## Volume per atom and formation energy for crystals of three elements

Here we look at 18 crystals of three elements. Their volume per atom and formation energy were calculated with PBE+D3, using SIESTA 5.4.2, and are collected in the table. The mean atomic mass in the table is simply derived from the formula of each crystal.

```json
[
  {"crystal": "Ge3Sn3As8", "structure": "R3", "volume per atom (Å³)": 26.303, "formation energy (eV/atom)": 0.138, "mean atomic mass (u)": 83.8},
  {"crystal": "AlGa5Sb6", "structure": "Cm", "volume per atom (Å³)": 29.870, "formation energy (eV/atom)": -0.154, "mean atomic mass (u)": 92.2},
  {"crystal": "GaAgTe2", "structure": "I-42d", "volume per atom (Å³)": 31.076, "formation energy (eV/atom)": -0.228, "mean atomic mass (u)": 108.2},
  {"crystal": "Al2SbAs", "structure": "P3m1", "volume per atom (Å³)": 26.712, "formation energy (eV/atom)": -0.295, "mean atomic mass (u)": 62.7},
  {"crystal": "Ag2IBr", "structure": "P4/nmm", "volume per atom (Å³)": 26.295, "formation energy (eV/atom)": -0.481, "mean atomic mass (u)": 105.6},
  {"crystal": "K4ZnAs2", "structure": "R-3m", "volume per atom (Å³)": 36.306, "formation energy (eV/atom)": -0.489, "mean atomic mass (u)": 53.1},
  {"crystal": "SbSI", "structure": "Pnma", "volume per atom (Å³)": 30.510, "formation energy (eV/atom)": -0.585, "mean atomic mass (u)": 93.6},
  {"crystal": "La2Be3P4", "structure": "P-6m2", "volume per atom (Å³)": 21.765, "formation energy (eV/atom)": -0.591, "mean atomic mass (u)": 47.6},
  {"crystal": "Ga2SeS", "structure": "P-6m2", "volume per atom (Å³)": 23.941, "formation energy (eV/atom)": -0.682, "mean atomic mass (u)": 62.6},
  {"crystal": "Al5P4N", "structure": "Imm2", "volume per atom (Å³)": 18.262, "formation energy (eV/atom)": -0.713, "mean atomic mass (u)": 27.3},
  {"crystal": "AlGa4N5", "structure": "I-4", "volume per atom (Å³)": 11.458, "formation energy (eV/atom)": -0.880, "mean atomic mass (u)": 37.6},
  {"crystal": "RbClO3", "structure": "R3m", "volume per atom (Å³)": 17.163, "formation energy (eV/atom)": -0.949, "mean atomic mass (u)": 33.8},
  {"crystal": "CsClO3", "structure": "R3m", "volume per atom (Å³)": 19.170, "formation energy (eV/atom)": -0.976, "mean atomic mass (u)": 43.3},
  {"crystal": "CaSb2O6", "structure": "P-31m", "volume per atom (Å³)": 14.095, "formation energy (eV/atom)": -1.776, "mean atomic mass (u)": 42.2},
  {"crystal": "Ca2AsCl", "structure": "P3m1", "volume per atom (Å³)": 29.764, "formation energy (eV/atom)": -1.788, "mean atomic mass (u)": 47.6},
  {"crystal": "Ca3Se2S", "structure": "P-6m2", "volume per atom (Å³)": 25.050, "formation energy (eV/atom)": -2.190, "mean atomic mass (u)": 51.7},
  {"crystal": "Mg2SiO4", "structure": "P-3m1", "volume per atom (Å³)": 10.687, "formation energy (eV/atom)": -2.909, "mean atomic mass (u)": 20.1},
  {"crystal": "CaMgF4", "structure": "Pmn2_1", "volume per atom (Å³)": 11.500, "formation energy (eV/atom)": -3.814, "mean atomic mass (u)": 23.4}
]
```

Of the crystals in the table, Ge3Sn3As8 has the highest formation energy, 0.138 eV/atom, and CaMgF4 the lowest, -3.814 eV/atom. As a rule, the formation energy and the mean atomic mass rise together here, although the rule need not hold for every pair. A case that runs against it is Al5P4N, whose formation energy of -0.713 eV/atom exceeds the -2.190 eV/atom of Ca3Se2S, while its mean atomic mass of 27.3 u is lower than the value for Ca3Se2S, 51.7 u. Averaged over the 4 crystals that contain calcium, the formation energy is -2.392 eV/atom, against -0.700 eV/atom for the remaining crystals.